# Crystals that contain fluorine: mean nearest-neighbour distance and band gap

This table covers 10 crystals that contain fluorine. For each one it gives the mean nearest-neighbour distance and band gap. We calculated these with r2SCAN, using GPAW 26.7.0.

```
crystal	structure	mean nearest-neighbour distance (Å)	band gap (eV)
Sr2AsF	P4/mmm	2.70	0.398
BiCl2F	P4/mmm	2.48	1.650
Rb2HgF4	I4/mmm	2.40	2.514
BiClF2	P4/mmm	2.37	1.951
HfF2	I4/mmm	2.30	0.000
ScTlF4	P4/mmm	2.18	4.876
ZnHF	half-Heusler	2.11	2.656
Ti4Pb2ClO9F	Cm	2.01	2.563
Rb2SiF6	Fm-3m	1.99	8.253
NaSrCO3F	P-6m2	1.80	4.176
```

The mean nearest-neighbour distance is largest for Sr2AsF, at 2.70 Å. It is smallest for NaSrCO3F, at 1.80 Å. In most cases, a larger mean nearest-neighbour distance goes with a smaller band gap. There may be exceptions.

BiCl2F does not fit the trend when compared with HfF2. It has the larger mean nearest-neighbour distance of the two (2.48 Å and 2.30 Å). However, its band gap is larger (1.650 eV and 0.000 eV). The mean nearest-neighbour distance of Ti4Pb2ClO9F (2.01 Å) is close to that of Rb2SiF6 (1.99 Å). The band gap is not close, though. It is 2.563 eV for Ti4Pb2ClO9F and 8.253 eV for Rb2SiF6.